# Calculated mean nearest-neighbour distance and band gap of sheets that contain bismuth

For 12 sheets that contain bismuth, the mean nearest-neighbour distance and band gap were calculated with LDA in SIESTA 5.4.2. The results follow.

| crystal | form | mean nearest-neighbour distance (Å) | band gap (eV) |
|---|---|---|---|
| LiBiCl4 | single layer | 2.584 | 2.718 |
| InBiSe3 | single layer | 2.781 | 1.172 |
| BiSbTe2S | single layer | 2.920 | 1.168 |
| BiAsTeSe2 | single layer | 2.805 | 0.929 |
| Bi2S2O | single layer | 2.506 | 0.877 |
| InBiTeSe2 | single layer | 2.835 | 0.871 |
| Bi2SbAsTe3S3 | single layer | 2.724 | 0.796 |
| InBiTe2S | single layer | 2.863 | 0.471 |
| BiSbTe2Se | 2 layers | 2.963 | 0.433 |
| MnBi2Te4 | 2 layers | 2.958 | 0.365 |
| GaBiTeSe2 | single layer | 2.754 | 0.320 |
| Bi3N4 | single layer | 2.330 | 0.000 |

The mean nearest-neighbour distance and the band gap show no evident connection here. The largest band gap in the table belongs to LiBiCl4 (2.718 eV), the smallest to Bi3N4 (0.000 eV).